Table of densities of states near the Fermi level for crystals of space group R3m

For 9 crystals of space group R3m, the table gives the densities of states near the Fermi level as calculated with LDA using Quantum ESPRESSO 7.5. Before these calculations, the structures had been relaxed with PBE+D3(BJ). The column of mean atomic mass is taken from the formula of each crystal. Calculations of this kind do not show whether all of these crystals can be made, and some exist only on paper.

| crystal | DOS within 0.2 eV of the Fermi level (states/eV per atom) | mean atomic mass (u) |
|---|---|---|
| Hg2AsI | 0.10 | 151 |
| SiPbSb2 | 0.32 | 120 |
| GaSbTeSe2 | 0.18 | 95 |
| SnTeS | 0.64 | 93 |
| ZnSiGe2Te2 | 0.24 | 82 |
| CdGeS3 | 0.43 | 56 |
| ZnGeS3 | 0.27 | 47 |
| BeSiTeC | 0.20 | 44 |
| Al2CuS4 | 0.24 | 35 |

Sorting the table by density of states near the Fermi level leaves the mean atomic mass without a clear pattern. The 4 crystals that contain sulfur have a mean density of states near the Fermi level of 0.40 states/eV per atom. The others average 0.21 states/eV per atom.